### Minimum optical phonon frequency, volume per atom and maximum zone-centre phonon frequency without LO shift of crystals of three elements

Values of minimum optical phonon frequency, volume per atom and maximum zone-centre phonon frequency without LO shift for 8 crystals of three elements are given below. They were computed with the unnamed plane-wave code using PBE+D3(BJ).

```
crystal          min. optical phonon at Γ (cm⁻¹)  volume per atom (Å³)  max. phonon at Γ, no LO shift (cm⁻¹)
HfPt3Te8 (C2/m)                           -49.75                 25.88                                 173.1
GaInSe2 (C2/m)                             37.42                 24.52                                 252.5
PtSeS (P-6m2)                            -208.00                 18.71                                 294.5
W4TeSe7 (P3m1)                             17.81                 20.36                                 303.1
Zr2Se3S (P3m1)                             29.66                 23.69                                 310.8
ScCuCl4 (P2/m)                            -56.03                 22.24                                 327.4
Ga2SeS (P-3m1)                             20.44                 23.02                                 334.5
KNbO3 (P4mm)                             -122.46                 13.05                                 604.9
```

Of all entries, HfPt3Te8 has the largest volume per atom, at 25.88 Å³, and KNbO3 the smallest, at 13.05 Å³. Crystals with a higher minimum optical phonon frequency tend to have a larger volume per atom. One exception: minimum optical phonon frequency is 29.66 cm⁻¹ for Zr2Se3S and -49.75 cm⁻¹ for HfPt3Te8, while volume per atom is 23.69 Å³ for Zr2Se3S and 25.88 Å³ for HfPt3Te8, so the volume per atom of Zr2Se3S is smaller despite its higher minimum optical phonon frequency.

Where the phonon table shows a negative frequency, the frequency is imaginary, and the structure is not stable in this form.